Below are 19 films that contain chlorine with their band gap and ionisation energy. All values are calculated, with PBE in VASP. All calculations start from structures that I relaxed earlier with PBEsol.

| crystal | crystal structure | film | band gap (eV) | ionisation energy (eV) |
|---|---|---|---|---|
| Li3Al3Cl2F10(110) | – | 9 Å, Cl at the surface | 5.38 | 8.2 |
| BaCl2(10-10) | P-62m | 6.9 Å | 5.32 | 7.5 |
| BaSrCl4(101) | P4/mmm | 12.3 Å | 5.23 | 7.1 |
| K2Na3Cl5(001) | – | 14 Å, K at the surface | 4.70 | 5.5 |
| CaCl2(110) | fluorite | 9.4 Å | 4.63 | 6.3 |
| Cs2HfCl6(111) | Fm-3m | 17.8 Å | 4.26 | 6.8 |
| CsCl(110) | rock salt | 12.2 Å | 4.25 | 5.5 |
| Na2CdCl4(010) | Pbam | 11.8 Å | 3.95 | 7.1 |
| RbGeCl3(100) | P2_1/m | 21.9 Å | 3.72 | 5.8 |
| BaHCl(100) | – | 9 Å, Ba at the surface | 3.59 | 4.8 |
| ZnCl2(100) | Pna2_1 | 12.8 Å | 3.28 | 7.1 |
| LiCuBrCl(11-20) | P3m1 | 3.9 Å | 2.51 | 5.1 |
| BaPbH2Cl2(100) | – | 9 Å, Pb at the surface | 2.23 | 4.9 |
| Na3Ag2Cl5(001) | – | 14 Å, Ag at the surface | 1.75 | 5.8 |
| Cd2AsCl(11-20) | R3m | 8.8 Å | 0.90 | 5.2 |
| Sb2PClO(100) | P4/nmm | 3.9 Å | 0.77 | 4.9 |
| Cd4BiPCl2(11-20) | – | 9 Å, Bi at the surface | 0.72 | 4.7 |
| Hg2P3Cl(001) | C2/c | 11.2 Å | 0.34 | 5.1 |
| BaSrBiCl(110) | P4/mmm | 13.2 Å | 0.28 | 3.2 |

Crystals with a larger band gap mostly have a higher ionisation energy as well. I note K2Na3Cl5(001) and ZnCl2(100) as one departure from the rule. The band gap of K2Na3Cl5(001) (4.70 eV) is larger than that of ZnCl2(100) (3.28 eV), and still its ionisation energy, 5.5 eV, is lower than 7.1 eV. The band gap of Li3Al3Cl2F10(110), 5.38 eV, is the largest in the table, and that of BaSrBiCl(110), 0.28 eV, is the smallest. I split the table into the 3 crystals that contain phosphorus and the others. The mean band gap is 0.61 eV for the first group and 3.50 eV for the second.